# How sodium-doped crystals that contain oxygen compare in distance to the site's neighbours and change in volume per atom

Here are 12 sodium-doped crystals that contain oxygen with their distance to the site's neighbours and change in volume per atom. Every value comes from a MACE-MPA-0 calculation run in MACE 0.3.16.

```json
[
  {"crystal": "KLaHf2O6", "crystal structure": "I-42m", "defect": "Na-doped, cell of 40 atoms", "mean distance to neighbours (Å)": 3.154, "change in volume (%)": -0.6},
  {"crystal": "Ba2MgB6O12", "crystal structure": "R-3", "defect": "Na-doped, cell of 42 atoms", "mean distance to neighbours (Å)": 2.903, "change in volume (%)": 0.6},
  {"crystal": "BaSrTi2O6", "crystal structure": "P4mm", "defect": "Na-doped, cell of 40 atoms", "mean distance to neighbours (Å)": 2.842, "change in volume (%)": 0.0},
  {"crystal": "K2TaNbO6", "crystal structure": "Fm-3m", "defect": "Na-doped, cell of 30 atoms", "mean distance to neighbours (Å)": 2.838, "change in volume (%)": -0.6},
  {"crystal": "KCaCO3F", "crystal structure": "P-6m2", "defect": "Na-doped, cell of 28 atoms", "mean distance to neighbours (Å)": 2.803, "change in volume (%)": -2.1},
  {"crystal": "LiHf2BiO6", "crystal structure": "R3", "defect": "Na-doped, cell of 40 atoms", "mean distance to neighbours (Å)": 2.566, "change in volume (%)": 1.0},
  {"crystal": "InGaZnO4", "crystal structure": "R3m", "defect": "Na-doped, cell of 49 atoms", "mean distance to neighbours (Å)": 2.387, "change in volume (%)": 0.3},
  {"crystal": "MgCu2O3", "crystal structure": "Pmmn", "defect": "Na-doped, cell of 48 atoms", "mean distance to neighbours (Å)": 2.330, "change in volume (%)": 1.3},
  {"crystal": "TiO2", "crystal structure": "I4_1/amd", "defect": "Na-doped, cell of 54 atoms", "mean distance to neighbours (Å)": 2.297, "change in volume (%)": 2.0},
  {"crystal": "MgGeO3", "crystal structure": "R-3", "defect": "Na-doped, cell of 40 atoms", "mean distance to neighbours (Å)": 2.259, "change in volume (%)": 1.6},
  {"crystal": "Mg5ZnO6", "crystal structure": "Amm2", "defect": "Na-doped, cell of 48 atoms", "mean distance to neighbours (Å)": 2.229, "change in volume (%)": 0.9},
  {"crystal": "ZnO", "crystal structure": "wurtzite", "defect": "Na-doped, cell of 36 atoms", "mean distance to neighbours (Å)": 2.208, "change in volume (%)": 1.1}
]
```

Look down the table and a trend appears: crystals whose change in volume per atom is larger usually have a distance to the site's neighbours that is smaller. The trend does not hold for Na-doped Ba2MgB6O12 and Na-doped KCaCO3F. With 0.6 % against -2.1 %, Na-doped Ba2MgB6O12 is the one whose change in volume per atom is larger, but its distance to the site's neighbours is larger (2.903 Å against 2.803 Å).